Transverse speed of sound, mean nearest-neighbour distance and Young's modulus of 6 crystals that contain tin, from SevenNet-0 calculations in SevenNet.

| crystal | structure | transverse speed of sound (km/s) | mean nearest-neighbour distance (Å) | Young's modulus (GPa) |
|---|---|---|---|---|
| HfSiSn2O8 | P2 | 3.43 | 1.9183 | 219 |
| BaCaSn2O6 | Amm2 | 3.43 | 2.1732 | 180 |
| SnSe | rock salt | 1.82 | 3.0293 | 51 |
| SiSn | Imm2 | 1.94 | 2.5364 | 46 |
| NiRuSn8 | I-4c2 | 1.27 | 2.7485 | 36 |
| MgSnAs2 | R3m | 1.74 | 2.6212 | 34 |

SnSe has the largest mean nearest-neighbour distance (3.0293 Å), and HfSiSn2O8 has the smallest mean nearest-neighbour distance (1.9183 Å). Where transverse speed of sound is higher, mean nearest-neighbour distance is mostly smaller. Against the trend, SnSe has a higher transverse speed of sound than NiRuSn8, 1.82 km/s against 1.27 km/s, while its mean nearest-neighbour distance of 3.0293 Å is larger than the 2.7485 Å of NiRuSn8.